Calculated values of lattice parameter a, density of states near the Fermi level and Fermi velocity for 9 crystals of the NiAs type are collected in the table. The calculations used LAK in VASP 6.6.1.

| crystal | a (Å) | DOS within 0.2 eV of the Fermi level (states/eV per atom) | mean Fermi velocity (×10⁵ m/s) |
|---|---|---|---|
| CuSn | 4.223 | 0.3 | 11.508 |
| GeSn | 4.200 | 0.4 | 10.785 |
| SiSn | 3.973 | 0.4 | 10.648 |
| PdSb | 4.197 | 0.5 | 7.975 |
| CoB | 3.174 | 0.2 | 4.678 |
| NiB | 3.438 | 0.5 | 4.256 |
| NbN | 2.992 | 0.2 | 4.244 |
| ZrS | 3.439 | 0.4 | 3.838 |
| CoSn | 3.919 | 0.8 | 3.485 |

In most cases, the lattice parameter a is larger where the Fermi velocity is higher. CoB runs against this: its Fermi velocity is higher than that of CoSn (4.678 ×10⁵ m/s against 3.485 ×10⁵ m/s), yet its lattice parameter a, 3.174 Å, is smaller than the 3.919 Å of CoSn.